Comparing defect formation energy and maximum shift of a host atom across tellurium vacancies in crystals that contain sulfur

In this example we look at 7 tellurium vacancies in crystals that contain sulfur. For each of them the table gives the defect formation energy and maximum shift of a host atom, all calculated with r2SCAN+D3(BJ) using VASP.

<table>
<tr><th>crystal</th><th>crystal structure</th><th>defect</th><th>defect formation energy (eV)</th><th>max. shift of a host atom (Å)</th></tr>
<tr><td>HfTeS2</td><td>P2_1/m</td><td>Te vacancy, cell of 31 atoms</td><td>-0.2</td><td>0.860</td></tr>
<tr><td>TiSnTe2S2</td><td>P3m1</td><td>Te vacancy (next to 3 Sn), cell of 23 atoms</td><td>0.6</td><td>0.173</td></tr>
<tr><td>HfSnTe3S</td><td>Pm</td><td>Te vacancy (site 3 of 3), cell of 23 atoms</td><td>0.9</td><td>0.331</td></tr>
<tr><td>W2TeSe2S</td><td>P3m1</td><td>Te vacancy, cell of 23 atoms</td><td>1.9</td><td>0.155</td></tr>
<tr><td>Mo4Te2Se3S3</td><td>Pm</td><td>Te vacancy (site 1 of 2), cell of 23 atoms</td><td>2.0</td><td>0.095</td></tr>
<tr><td>TaWTeS3</td><td>P3m1</td><td>Te vacancy, cell of 23 atoms</td><td>2.2</td><td>0.112</td></tr>
<tr><td>TaMoTeS3</td><td>P3m1</td><td>Te vacancy, cell of 23 atoms</td><td>2.2</td><td>0.067</td></tr>
</table>

If we sort the table by maximum shift of a host atom, the Te vacancy in HfTeS2 comes out on top with 0.860 Å, and the Te vacancy in TaMoTeS3 sits at the bottom with 0.067 Å. In most cases, the crystal with the larger maximum shift of a host atom of a pair is also the one whose defect formation energy is lower, so one property tends to fall as the other rises. Not every pair follows the trend, however. The Te vacancy in HfSnTe3S has a larger maximum shift of a host atom than the Te vacancy in TiSnTe2S2, with 0.331 Å compared with 0.173 Å, but its defect formation energy of 0.9 eV is higher than the 0.6 eV of the Te vacancy in TiSnTe2S2.

The defects considered are neutral, and each energy is given for atoms that are exchanged with the pure elements.